### Calculated Debye temperature, Poisson's ratio, longitudinal speed of sound and elastic constant C11 of crystals that contain aluminium

The calculations cover 13 crystals that contain aluminium. They were run with PET-MAD-S 1.6 in UPET. The table collects the resulting Debye temperature, Poisson's ratio, longitudinal speed of sound and elastic constant C11.

```
crystal       structure  elastic Debye temperature (K)  Poisson's ratio  longitudinal speed of sound (km/s)  C11 (GPa)
AlIn3Sb2As2         R3m                          230.5             0.29                                3.97      85.30
AlIn4Sb2P3          R3m                          252.8             0.30                                4.31      90.56
TiAlCuW           F-43m                          263.6             0.40                                4.67     169.51
AlIn2As3          I-4m2                          271.8             0.29                                4.47     105.93
AlGaInAs3          P3m1                          301.1             0.27                                4.69     110.30
Al3SbAs2           P3m1                          336.8             0.26                                5.24     110.57
Al3Ag        Cu3Au type                          358.9             0.33                                5.42     150.71
Ti3Nb2Al11         P4mm                          536.6             0.24                                6.98     166.00
Sc3Al2InN6         P3m1                          546.4             0.33                                7.70     248.84
Sc3Al3Ga2N8        P3m1                          617.9             0.32                                8.20     290.21
Sc3AlInN5           R3m                          758.0             0.23                                8.63     412.69
Al4GaN5             I-4                          862.2             0.23                                9.71     331.39
GaAlN2             R-3m                          866.2             0.22                                9.09     546.04
```

A higher Debye temperature usually means a higher longitudinal speed of sound in this table. The link is a tendency, not an exact one. An exception appears with AlIn2As3 and TiAlCuW. Of the two, AlIn2As3 has the higher Debye temperature: 271.8 K versus 263.6 K. Its longitudinal speed of sound, however, is lower: 4.47 km/s versus 4.67 km/s. Split the table into two groups. The 5 crystals that contain nitrogen average 8.67 km/s in longitudinal speed of sound. The rest average 4.97 km/s.